For 8 crystals of space group P4/mmm, the minimum direct gaps were calculated with HSE06. The calculations were performed with VASP, and the results are collected in the table. Prior to these calculations, all structures had been relaxed with r2SCAN. The mean atomic mass is not a calculated quantity. It follows directly from the chemical formula.

| crystal | mean atomic mass (u) | minimum direct gap (eV) |
|---|---|---|
| HfGeO4 | 53 | 0.7 |
| Ca2SnPbO6 | 50 | 1.7 |
| Sr2ScNbO6 | 41 | 2.2 |
| Ag2IBr | 106 | 3.5 |
| Ce3HfO8 | 61 | 3.6 |
| ZrHfO4 | 56 | 5.0 |
| LaYAl2O6 | 38 | 5.1 |
| BaCaHf2O6 | 63 | 5.3 |

Of the crystals listed, BaCaHf2O6 has the largest minimum direct gap (5.3 eV) and HfGeO4 the smallest minimum direct gap (0.7 eV). Within this set, the mean atomic masses and minimum direct gaps show no evident correlation.

It should be kept in mind that these calculations give no indication of whether all of the crystals can be prepared. Some of them exist only on paper.